**Calculated change in volume per atom, density of states near the Fermi level and distance to the site's neighbours of point defects in crystals that contain silicon**

The table below lists the change in volume per atom, density of states near the Fermi level and distance to the site's neighbours of 10 point defects in crystals that contain silicon, as calculated with LDA in CP2K.

```json
[
  {"crystal": "SiC", "crystal structure": "Cm", "defect": "N-doped, cell of 30 atoms", "change in volume (%)": 2.5, "DOS within 0.4 eV of the Fermi level (states/eV per atom)": 0.1, "mean distance to neighbours (Å)": 2.10},
  {"crystal": "Si3Ge3Sn2C2", "crystal structure": "R3m", "defect": "Sb-doped, cell of 30 atoms", "change in volume (%)": 0.6, "DOS within 0.4 eV of the Fermi level (states/eV per atom)": 0.2, "mean distance to neighbours (Å)": 2.20},
  {"crystal": "SiGeSn2", "crystal structure": "P3m1", "defect": "B-doped, cell of 32 atoms", "change in volume (%)": -2.7, "DOS within 0.4 eV of the Fermi level (states/eV per atom)": 0.1, "mean distance to neighbours (Å)": 2.26},
  {"crystal": "NiSi2", "crystal structure": "I4/mmm", "defect": "Mn-doped, −0.75% biaxial strain in the (001) plane, cell of 24 atoms", "change in volume (%)": -0.7, "DOS within 0.4 eV of the Fermi level (states/eV per atom)": 0.2, "mean distance to neighbours (Å)": 2.27},
  {"crystal": "Si2GeC", "crystal structure": "R3m", "defect": "Al-doped, cell of 28 atoms", "change in volume (%)": 0.0, "DOS within 0.4 eV of the Fermi level (states/eV per atom)": 0.2, "mean distance to neighbours (Å)": 2.32},
  {"crystal": "Si7C", "crystal structure": "Amm2", "defect": "Al-doped, cell of 32 atoms", "change in volume (%)": 0.4, "DOS within 0.4 eV of the Fermi level (states/eV per atom)": 0.1, "mean distance to neighbours (Å)": 2.33},
  {"crystal": "Si5Ge3C2", "crystal structure": "R3m", "defect": "P-doped, cell of 30 atoms", "change in volume (%)": 3.8, "DOS within 0.4 eV of the Fermi level (states/eV per atom)": 0.2, "mean distance to neighbours (Å)": 2.38},
  {"crystal": "Si3Ge2SnC2", "crystal structure": "Pmm2", "defect": "Sb-doped, +3% biaxial strain in the (001) plane, cell of 32 atoms", "change in volume (%)": 1.4, "DOS within 0.4 eV of the Fermi level (states/eV per atom)": 0.2, "mean distance to neighbours (Å)": 2.61},
  {"crystal": "TiVSi4", "crystal structure": "P2_1/m", "defect": "12.5% Zn", "change in volume (%)": 0.5, "DOS within 0.4 eV of the Fermi level (states/eV per atom)": 0.4, "mean distance to neighbours (Å)": 2.68},
  {"crystal": "Ti4Si7Ge", "crystal structure": "C2", "defect": "14.3% Al", "change in volume (%)": 1.8, "DOS within 0.4 eV of the Fermi level (states/eV per atom)": 0.4, "mean distance to neighbours (Å)": 2.83}
]
```

At the extremes of the table are P-doped Si5Ge3C2, whose change in volume per atom of 3.8 % is the largest change in volume per atom listed, and B-doped SiGeSn2, whose change in volume per atom of -2.7 % is the smallest change in volume per atom. Comparing the change in volume per atom with the distance to the site's neighbours across the table reveals no consistent pattern.